Calculated values of band gap and density for crystals of space group Pmm2

Using CP2K 2026.2, we computed the band gap and density of 12 crystals of space group Pmm2 at the PBE+D4 level. The results are listed in the table.

```
crystal        band gap (eV)  density (g/cm³)
AlB3N4                   2.6            2.446
Al2In2AsP3               1.3            3.993
Al6Sb3AsP2               0.9            3.693
Al2In2SbAs2P             0.5            4.622
AlB3P4                   0.3            2.247
AlB3As4                  0.2            3.883
Ca2Cd2AsPCl2             0.2            3.595
Al2In2BiSbAs2            0.0            5.394
In4SbAsP2                0.0            5.176
LaSbN2Cl2                0.0            4.424
Cd2Hg2Te2SeS             0.0            6.597
GaInSbAs                 0.0            5.484
```

For the majority of entries, a crystal whose density is higher than that of another has a smaller band gap. This trend is not without exceptions. Al2In2AsP3 has a higher density than AlB3P4 (3.993 g/cm³ against 2.247 g/cm³), yet its band gap is larger (1.3 eV against 0.3 eV). A mean density of 2.859 g/cm³ is found for the 3 crystals that contain boron, and one of 4.775 g/cm³ for all others. The highest density in the table belongs to Cd2Hg2Te2SeS (6.597 g/cm³) and the lowest density to AlB3P4 (2.247 g/cm³).

As is usual for PBE+D4, the calculated band gaps are expected to be smaller than measured ones.